**Band gap on the k-point mesh and maximum atomic spin moment: crystals that contain oxygen**

We calculated the band gap on the k-point mesh and maximum atomic spin moment of 8 crystals that contain oxygen with r2SCAN, using VASP. The table collects the results. The geometries come from an earlier relaxation with PBE+U, not from the method used for the values. Gaps under 0.1 eV are given as zero. The mean atomic mass is not a calculated result. It follows from the formula.

```
crystal      structure  mean atomic mass (u)  gap on the k-point mesh (eV)  max. spin moment of an atom (μB)
CrHg2OF5          P3_1                  62.7                          1.03                               2.9
SrLaNi3O7           Cm                  42.9                          0.97                               1.8
LiCoP2O7            P1                  21.8                          0.84                               3.1
Ni2P3O10        P2_1/m                  24.7                          0.21                               1.8
BaInCo4O7       Cmc2_1                  46.1                          0.00                               2.7
Na4VNi3O8         R-3m                  27.9                          0.00                               1.4
NaFe3Ir4O12       Immm                  57.6                          0.00                               3.9
La4Mn3O10       I4/mmm                  51.8                          0.00                               4.1
```

Knowing the maximum atomic spin moment of a crystal in this table tells us little about its band gap on the k-point mesh.